The table lists the formation energy, density and mean nearest-neighbour distance of 11 crystals of space group P-3m1, calculated with r2SCAN in GPAW. Mean atomic masses are obtained from the formulas, independently of any calculation.

```
crystal	formation energy (eV/atom)	density (g/cm³)	mean nearest-neighbour distance (Å)	mean atomic mass (u)
Nb4V2C3	-0.562	7.19	2.13	56.62
Zr2NbO6	-3.304	6.41	2.17	41.26
Zr2Nb4C3	-0.630	7.28	2.22	65.57
Hf2NbCN2	-1.420	11.68	2.26	81.65
Mg3SeO2	-2.108	3.99	2.29	30.65
Zr6C5N	-1.248	6.67	2.32	51.78
Be2PbP2	-0.181	5.56	2.40	57.43
Cd3SeO2	-0.898	7.75	2.47	74.70
CoCuSn2	0.068	8.49	2.56	89.97
In4Cu7Pd	-0.065	9.33	2.63	84.21
K2PtSi2	-0.064	2.95	2.64	65.89
```

The mean nearest-neighbour distance and the formation energy tend to rise together. An exception: Mg3SeO2, with a larger mean nearest-neighbour distance than Nb4V2C3 (2.29 Å against 2.13 Å), has a formation energy of -2.108 eV/atom, which is lower than the -0.562 eV/atom of Nb4V2C3.